Calculated values: bulk modulus, maximum zone-centre phonon frequency without LO shift, Young's modulus and minimum optical phonon frequency of crystals that contain tin

For 8 crystals that contain tin, the bulk modulus, maximum zone-centre phonon frequency without LO shift, Young's modulus and minimum optical phonon frequency were computed with rigid-ion Morse using LAMMPS, and the results are given in the table.

```
crystal	structure	bulk modulus (GPa)	max. phonon at Γ, no LO shift (cm⁻¹)	Young's modulus (GPa)	min. optical phonon at Γ (cm⁻¹)
TiGe2SnO8	Cmm2	249	927	359.9	180
SnO2	Pa-3	230	774	326.4	129
Ba2ZrSnO6	P4/mmm	166	839	245.3	97
SrSnO3	cubic perovskite	155	722	232.4	114
Ba7CaSn8O24	Pm-3m	154	835	228.3	36
SrZnSn2O6	P4/mmm	152	792	218.5	-115
Mg4ZrSnO8	F-43m	148	921	92.2	139
Mg4SiSnO8	I-4	99	839	70.8	102
```

The highest bulk modulus belongs to TiGe2SnO8 (249 GPa), the lowest to Mg4SiSnO8 (99 GPa). When the crystals are arranged by Young's modulus, their order by bulk modulus is reproduced in full. By convention, imaginary phonon frequencies are listed in the table as negative numbers. A structure with such a frequency is not stable in this form.